Crystals of space group P-4m2: calculated mean nearest-neighbour distance and minimum optical phonon frequency

Using UPET with PET-OMat-S+D3(BJ), we calculated the mean nearest-neighbour distance and minimum optical phonon frequency of 9 crystals of space group P-4m2, and the results are collected in the table. Only the formula is needed for the mean atomic mass, so it is not a result of the calculations.

```
crystal,mean nearest-neighbour distance (Å),mean atomic mass (u),min. optical phonon at Γ (cm⁻¹)
CsNaMgSe2,2.921,68,-56.75
AlGaBi2,2.758,129,31.23
HgZnTe2,2.697,130,27.66
LiAlI4,2.687,90,33.99
In2AsP,2.585,84,55.17
ZnHgCl4,2.416,68,-42.05
Al2AsP,2.392,40,110.52
Zn4TeS3,2.382,61,48.20
HfSiC2,1.988,58,194.41
```

Across the table, mean nearest-neighbour distance mostly falls as minimum optical phonon frequency increases, so a higher minimum optical phonon frequency tends to mean a smaller mean nearest-neighbour distance. AlGaBi2 and ZnHgCl4 run against this tendency: AlGaBi2 has the higher minimum optical phonon frequency of the two (31.23 cm⁻¹ against −42.05 cm⁻¹), yet its mean nearest-neighbour distance is larger (2.758 Å against 2.416 Å). HfSiC2 has the highest minimum optical phonon frequency in the table, at 194.41 cm⁻¹, and CsNaMgSe2 the lowest, at −56.75 cm⁻¹.

Imaginary phonon frequencies are listed here as negative numbers. Where one appears, the structure is not stable in this form.